Calculated distance to the site's neighbours and change in volume per atom for point defects in crystals that contain molybdenum

This memo covers 11 point defects in crystals that contain molybdenum. For each one the table gives the distance to the site's neighbours and change in volume per atom, calculated with PET-MAD-S 1.6+D3(BJ) in UPET 0.3.1.

```
crystal    crystal structure                      defect  mean distance to neighbours (Å)  change in volume (%)
MoSeS                  P-3m1                    8.33% Bi                           2.7738                   2.8
WMoSe2S2                 R3m  Br-doped, cell of 24 atoms                           2.5934                   1.2
WMo3S8                  Pmm2  Br-doped, cell of 24 atoms                           2.5938                   0.8
Mo4Se5S3                P3m1   P-doped, cell of 36 atoms                           2.4256                   0.1
MoTeS                  P-3m1  Sb-doped, cell of 24 atoms                           2.7624                   0.0
Mo4Se3S5                  Pm                      20% Cl                           2.5021                  -0.4
MoSe2                    R3m   S-doped, cell of 36 atoms                           2.4128                  -0.5
Mo4Te3Se5               P3m1   S-doped, cell of 36 atoms                           2.4196                  -0.5
MoS2                P6_3/mmc  Si-doped, cell of 24 atoms                           2.4916                  -1.1
WMoSe3S               Pmn2_1                     8.33% P                           2.4245                  -1.1
Mo4SeS7                   Cm                      25% Cr                           2.3187                  -1.3
```

MoSeS with 8.33% Bi has the largest change in volume per atom in the table, at 2.8 %, and Mo4SeS7 with 25% Cr the smallest change in volume per atom, at -1.3 %. Change in volume per atom and distance to the site's neighbours broadly move together. Most crystals with a larger change in volume per atom also have a larger distance to the site's neighbours. I find that Br-doped WMoSe2S2 and Sb-doped MoTeS break the tendency. Br-doped WMoSe2S2 has the larger change in volume per atom (1.2 % to 0.0 %), while its distance to the site's neighbours, 2.5934 Å, is smaller than that of Sb-doped MoTeS, 2.7624 Å. The same happens with P-doped Mo4Se5S3 and Mo4Se3S5 with 20% Cl. Although P-doped Mo4Se5S3 has the larger change in volume per atom (0.1 % versus -0.4 %), its distance to the site's neighbours is smaller: 2.4256 Å against 2.5021 Å for Mo4Se3S5 with 20% Cl.